### On the defect formation energy and density of states near the Fermi level of point defects in crystals that contain titanium

The following table lists 17 point defects in crystals that contain titanium together with their defect formation energy and density of states near the Fermi level, values that were obtained from PBEsol calculations carried out in VASP.

```
crystal	crystal structure	defect	defect formation energy (eV)	DOS within 0.4 eV of the Fermi level (states/eV per atom)
TiNbAl2Ru4	P4/mmm	Nb vacancy, cell of 31 atoms	4.84	0.73
Ti5Si3	P6_3/mcm	Si-on-Ti antisite (8-fold site), cell of 32 atoms	0.10	0.72
TiSi	Cmmm	Ti-on-Si antisite, cell of 32 atoms	1.79	0.66
Ti2PdIrSi4	Pm	Ti-on-Ir antisite, cell of 32 atoms	-0.13	0.50
Ti2N	P4_2/mnm	O interstitial, cell of 25 atoms	-3.72	0.48
TiTaWN3	P3m1	N vacancy (next to 3 Ti and 3 W), cell of 23 atoms	3.99	0.43
TiMo3N4	P-6m2	Ti vacancy, cell of 31 atoms	3.66	0.41
TiH2	fluorite	Ti vacancy, cell of 47 atoms	0.78	0.41
HfTiN2	P4/mmm	N vacancy (next to 2 Hf and 4 Ti), cell of 31 atoms	3.04	0.40
ZrTiSi2	Pmc2_1	Ti-on-Zr antisite, cell of 32 atoms	0.33	0.39
ZrTiN2	R-3m	N vacancy (next to 6 Zr), cell of 31 atoms	3.41	0.37
ZrHfTiN3	P3m1	N interstitial, +1.5% biaxial strain in the (0001) plane, cell of 25 atoms	3.22	0.32
Zr2HfTiN4	R3m	Zr vacancy (site 2 of 2), cell of 31 atoms	3.10	0.30
TiNbC2	R-3m	Nb vacancy, cell of 27 atoms	6.69	0.28
Ti3WC4	R-3m	C vacancy (next to 3 Ti and 3 W), cell of 31 atoms	0.10	0.27
TiTaNbO6	C2/m	Ta-on-Ti antisite, cell of 36 atoms	1.22	0.27
Ti2TaNbB8	Pmmm	B vacancy (site 1 of 2), cell of 23 atoms	1.53	0.17
```

No clear relation between the density of states near the Fermi level and the defect formation energy emerges from these results.